# Point defects in crystals that contain molybdenum and their distance to the site's neighbours, substitution energy and change in volume per atom

This table covers 15 point defects in crystals that contain molybdenum. It shows the distance to the site's neighbours, substitution energy and change in volume per atom of each. The values were computed with PET-OMAD-S, using UPET 0.3.1.

```
crystal     crystal structure                      defect  mean distance to neighbours (Å)  substitution energy (eV)  change in volume (%)
NbMoB4                 P6/mmm  Hf-doped, cell of 24 atoms                            2.434                      -0.9                   0.8
TlMo6Se8                  R-3  Br-doped, cell of 30 atoms                            2.550                      -0.3                   0.8
Ga2Mo2C              P6_3/mmc  Sn-doped, cell of 40 atoms                            2.913                       0.2                   1.1
TaPt4MoSi6                 Pm  Ga-doped, cell of 24 atoms                            2.637                       0.3                   0.5
ZrHfMo4                 F-43m  Ta-doped, cell of 24 atoms                            3.121                       0.5                  -0.9
MoSiAs                 P4/nmm  Ge-doped, cell of 24 atoms                            2.568                       0.5                   0.8
W2MoSi6                  Fmmm  Ge-doped, cell of 27 atoms                            2.636                       0.7                   0.6
MoSi2                  I4/mmm  As-doped, cell of 27 atoms                            2.637                       0.9                   0.7
TaNbMo4P6                  Cm  As-doped, cell of 24 atoms                            2.530                       1.0                   0.9
Nb2MoN3                 P-6m2   B-doped, cell of 24 atoms                            2.216                       1.0                   0.9
Mo                        bcc  Li-doped, cell of 32 atoms                            2.716                       1.2                  -0.7
NiMoP                   P-62m   S-doped, cell of 27 atoms                            2.186                       1.3                  -0.1
WMoSi4C6                 P3m1   B-doped, cell of 48 atoms                            1.738                       1.6                  -1.3
PtIrMo6                  Pm-3  Ag-doped, cell of 32 atoms                            2.788                       2.0                   0.2
MoC                 NiAs type  Sb-doped, cell of 36 atoms                            2.291                       5.1                   1.7
```

In this table, the change in volume per atom and the substitution energy show no clear relation.

Defects are taken as neutral. The reference for exchanged atoms is the pure elements.